## Table of minimum direct gaps for crystals of two elements

This table gives the minimum direct gaps of 14 crystals of two elements as calculated with TASK in GPAW. The structures used here had been relaxed beforehand with a different method, r2SCAN. The column of mean atomic mass comes from the formula, not from the calculations.

\begin{tabular}{lrr}
\hline
crystal & mean atomic mass (u) & minimum direct gap (eV) \\
\hline
HfSe2 (I-42d) & 112 & 3.075 \\
Ga2Se3 (Cc) & 75 & 2.364 \\
SiSn (wurtzite) & 73 & 0.837 \\
InN (wurtzite) & 64 & 0.472 \\
WO3 (ReO3 type) & 58 & 2.336 \\
SnO2 (Pbcn) & 50 & 3.018 \\
SrSi2 (P4\_332) & 48 & 0.205 \\
Na3Sb (P6\_3/mmc) & 48 & 2.199 \\
GaN (wurtzite) & 42 & 3.091 \\
KCl (rock salt) & 37 & 8.763 \\
ZnO2 (Pa-3) & 32 & 3.622 \\
Al2S3 (I4\_1md) & 30 & 4.562 \\
AlN (wurtzite) & 20 & 5.873 \\
Li3P (P6\_3/mmc) & 13 & 3.202 \\
\hline
\end{tabular}

Crystals with a higher mean atomic mass tend to have a smaller minimum direct gap. The tendency does not hold for HfSe2 compared with SrSi2. With 112 u its mean atomic mass is higher than the 48 u of SrSi2, while its minimum direct gap of 3.075 eV is larger than 0.205 eV.

Likewise, the mean atomic mass of KCl is higher than that of Li3P, with 37 u against 13 u, while the minimum direct gap of KCl is larger, at 8.763 eV against 3.202 eV. In the minimum direct gap column, the top value is found for KCl and the bottom value for SrSi2, 8.763 eV and 0.205 eV respectively.